Crystals of space group P1: density, volume per atom and formation energy

For 16 crystals of space group P1, we calculate the density, volume per atom and formation energy with r2SCAN, running the calculations in the unnamed plane-wave code, and collect the results in the table below. Unlike the other columns, the mean atomic mass needs no calculation beyond the formula itself.

<table>
<tr><th>crystal</th><th>density (g/cm³)</th><th>volume per atom (Å³)</th><th>mean atomic mass (u)</th><th>formation energy (eV/atom)</th></tr>
<tr><td>YAl6InO12</td><td>4.30</td><td>10.773</td><td>28</td><td>−3.09</td></tr>
<tr><td>Al2GaInN4</td><td>5.18</td><td>11.798</td><td>37</td><td>−0.95</td></tr>
<tr><td>KNaLi6Pb2O8</td><td>4.99</td><td>11.939</td><td>36</td><td>−1.67</td></tr>
<tr><td>Ta5NbC2N</td><td>14.01</td><td>13.640</td><td>115</td><td>−0.80</td></tr>
<tr><td>Al2GaInSbN3</td><td>5.35</td><td>15.611</td><td>50</td><td>−0.42</td></tr>
<tr><td>AlGaCu2SeS3</td><td>4.31</td><td>19.229</td><td>50</td><td>−0.81</td></tr>
<tr><td>Pb2BiSb3S6O6</td><td>6.05</td><td>19.482</td><td>71</td><td>−0.76</td></tr>
<tr><td>ZnGa2CdCu2S6</td><td>4.45</td><td>19.790</td><td>53</td><td>−0.76</td></tr>
<tr><td>AlInCu2SeS3</td><td>4.49</td><td>20.513</td><td>56</td><td>−0.77</td></tr>
<tr><td>AlTlCu2SeS3</td><td>5.27</td><td>21.023</td><td>67</td><td>−0.61</td></tr>
<tr><td>AlGaIn2Se3S3</td><td>5.05</td><td>21.688</td><td>66</td><td>−0.75</td></tr>
<tr><td>InAgTeSe</td><td>7.11</td><td>25.046</td><td>107</td><td>−0.35</td></tr>
<tr><td>ZnCu2GeTe3Se</td><td>5.85</td><td>25.778</td><td>91</td><td>−0.27</td></tr>
<tr><td>TaNbSe5</td><td>5.90</td><td>26.891</td><td>96</td><td>−0.61</td></tr>
<tr><td>AlIn5SbAs3P2</td><td>5.08</td><td>27.524</td><td>84</td><td>−0.38</td></tr>
<tr><td>ZnAg2GeTe2Se2</td><td>5.77</td><td>27.565</td><td>96</td><td>−0.30</td></tr>
</table>

- Crystals with a larger volume per atom mostly have a higher formation energy as well.
- The trend does not hold for AlInCu2SeS3 and Al2GaInSbN3. The volume per atom of AlInCu2SeS3 (20.513 Å³) exceeds that of Al2GaInSbN3 (15.611 Å³), while the formation energy of AlInCu2SeS3 (−0.77 eV/atom) is lower than the −0.42 eV/atom of Al2GaInSbN3.
- Compare TaNbSe5 with InAgTeSe and the rule fails again. The volume per atom is larger for TaNbSe5, 26.891 Å³ rather than 25.046 Å³. The formation energy, however, is lower for TaNbSe5: −0.61 eV/atom, where InAgTeSe has −0.35 eV/atom.